# Notes on density, minimum optical phonon frequency, volume per atom and formation energy of crystals of space group I4_1/a that contain oxygen

Below are the density, minimum optical phonon frequency, volume per atom and formation energy for 12 crystals of space group I4_1/a that contain oxygen. All values are my own calculations, done with MACE-MPA-0 in MACE.

```
crystal  density (g/cm³)  min. optical phonon at Γ (cm⁻¹)  volume per atom (Å³)  formation energy (eV/atom)
Au2PbO4             10.8                               51                 14.60                     -0.6409
HfTaO4              10.4                              -78                 11.27                     -3.1385
ZnAu2O4              9.8                              -26                 12.62                     -0.5331
HfNbO4               8.3                               34                 11.19                     -3.0545
LuSbO4               8.1                               50                 12.34                     -2.5460
LuNbO4               7.5                              102                 12.22                     -3.2927
NbBiO4               7.4                               65                 13.77                     -2.2326
ScTaO4               7.1                              -41                 11.23                     -3.2900
CeAsO4               5.8                               98                 13.27                     -2.4258
NbAlO4               5.0                              157                 10.12                     -2.8437
ScNbO4               4.9                               52                 11.37                     -3.1328
ScAsO4               4.7                              163                 10.81                     -2.3776
```

As a rule in this table, a higher density goes together with a lower minimum optical phonon frequency. An exception is Au2PbO4: its density is higher than that of ScTaO4 (10.8 g/cm³ against 7.1 g/cm³), yet its minimum optical phonon frequency is higher (51 cm⁻¹ against -41 cm⁻¹). Of all entries, ScAsO4 comes out with the highest minimum optical phonon frequency (163 cm⁻¹). The lowest minimum optical phonon frequency is that of HfTaO4, at -78 cm⁻¹. A negative entry in the phonon column marks an imaginary frequency. I take that as a sign that this form of the structure is not stable.